We report the minimum direct gap and energy above the bulk of 14 sheets that contain phosphorus, calculated at the PBE+D3(BJ) level with VASP 6.6.1.

| crystal | form | minimum direct gap (eV) | energy above the bulk (J/m²) |
|---|---|---|---|
| AlB3P2N2 | 2 layers | 2.117 | 0.39 |
| Zn2GeP2Cl2 | 2 layers | 0.214 | 0.48 |
| SiGe2P3 | 2 layers | 1.003 | 0.47 |
| Ga3P3H2 | single layer | 1.387 | 0.34 |
| TiPI | single layer | 0.902 | 0.56 |
| Zn2PI | 3 layers | 0.975 | 0.34 |
| As4P3Br3 | 2 layers | 0.662 | 0.33 |
| PtPI | single layer | 1.576 | 0.71 |
| Hf2PS2Cl | single layer | 0.345 | 0.39 |
| SiGeP2 | 2 layers | 1.032 | 0.45 |
| Ti2AsPCl2 | single layer | 0.707 | 0.42 |
| As4P3I3 | single layer | 0.368 | 0.39 |
| Pt2PBr | 2 layers | 0.736 | 0.54 |
| InCuP2Se6 | 2 layers | 0.809 | 0.29 |

Comparison of the energy above the bulk with the minimum direct gap reveals no consistent trend across these crystals. Across the table, the energy above the bulk spans from 0.29 J/m² in InCuP2Se6 up to 0.71 J/m² in PtPI.